Below are the bulk modulus, mean nearest-neighbour distance and Young's modulus of 18 crystals that contain gallium. All values were calculated with PET-OMat-S in UPET.

```
crystal        structure  bulk modulus (GPa)  mean nearest-neighbour distance (Å)  Young's modulus (GPa)
Na2AlGaTe4            Pc                21.3                                2.767                  19.59
Ga3In4Sb7            R3m                37.7                                2.765                  50.47
Ga3InSb4            Amm2                41.6                                2.715                  60.58
Ga4Bi2AsP             Cm                45.1                                2.517                  60.96
Ga2InSb2As          Imm2                45.4                                2.595                  66.06
Al4Ga3Sb5As2         R3m                49.7                                2.611                  73.33
Ga12W               Im-3                51.1                                2.782                  63.12
Ga4SbAs3            Amm2                53.6                                2.514                  84.78
Ga3SbAsP            Pmm2                56.8                                2.495                  88.57
Ga4SbAs2P             Cm                57.2                                2.460                  90.93
Al5Ga4In3As12         P1                59.2                                2.502                  86.11
Al3Ga2As3P2           Cm                69.3                                2.418                 104.82
Ga5AsP4              R3m                72.1                                2.391                 116.11
Ga7P5N2              R3m                84.8                                2.211                 125.90
GaNi2As           Pmc2_1               125.2                                2.359                 132.33
Sc3AlGa2N6            Cm               129.1                                1.989                 145.25
ScGa2InN4             Pm               141.2                                2.009                 177.25
Sc7GaN8             R-3m               197.5                                2.239                 303.31
```

Among these crystals, the mean nearest-neighbour distance is largest for Ga12W (2.782 Å) and smallest for Sc3AlGa2N6 (1.989 Å). The Young's modulus and the mean nearest-neighbour distance tend to move in opposite directions: a higher Young's modulus usually goes with a smaller mean nearest-neighbour distance. An exception is Al4Ga3Sb5As2, whose Young's modulus of 73.33 GPa is higher than that of Ga4Bi2AsP (60.96 GPa), while its mean nearest-neighbour distance, 2.611 Å, is larger than that of Ga4Bi2AsP, 2.517 Å. Another exception is found for Ga12W. With 63.12 GPa, its Young's modulus is higher than the 50.47 GPa of Ga3In4Sb7, but its mean nearest-neighbour distance (2.782 Å) is larger than that of Ga3In4Sb7 (2.765 Å).